Table of maximum atomic spin moment and gap between filled and empty levels for point defects in crystals that contain arsenic

Listed here are the maximum atomic spin moment and gap between filled and empty levels of 11 point defects in crystals that contain arsenic, each value calculated with r2SCAN in VASP. For the structures I relied on a prior relaxation with PBEsol.

```
crystal	crystal structure	defect	max. spin moment of an atom (μB)	gap between filled and empty levels (eV)
Cs4CdAsP	R3m	Bi-doped, cell of 28 atoms	0.24	0.6
AlInAsP	Pmm2	As vacancy, cell of 31 atoms	0.06	0.2
GaIn3As2P2	Amm2	As-on-In antisite (site 1 of 2), cell of 32 atoms	0.00	0.0
B2SbAs	R3m	As vacancy, cell of 27 atoms	0.24	0.0
Al4AsP3	R3m	As interstitial, cell of 49 atoms	0.27	0.4
AlAs	Pa-3	As vacancy, cell of 31 atoms	0.06	0.0
Cs2SiAs2	Ibam	As-on-Si antisite, cell of 30 atoms	0.09	0.3
Al2GaAs2P	P3m1	P interstitial, cell of 25 atoms	0.16	0.0
Al6AsP5	P3m1	P vacancy (site 2 of 5), cell of 35 atoms	0.07	0.0
Ga3Sb2As	Pm	Ti-doped, cell of 24 atoms	0.73	0.0
GeAsSe	–	25% Ga, sheet	0.11	0.1
```

Sorting the crystals by maximum atomic spin moment does not bring their gap between filled and empty levels into any recognisable order. In this table the largest maximum atomic spin moment belongs to Ti-doped Ga3Sb2As, with 0.73 μB, and the smallest maximum atomic spin moment to the As-on-In antisite in GaIn3As2P2, with 0.00 μB.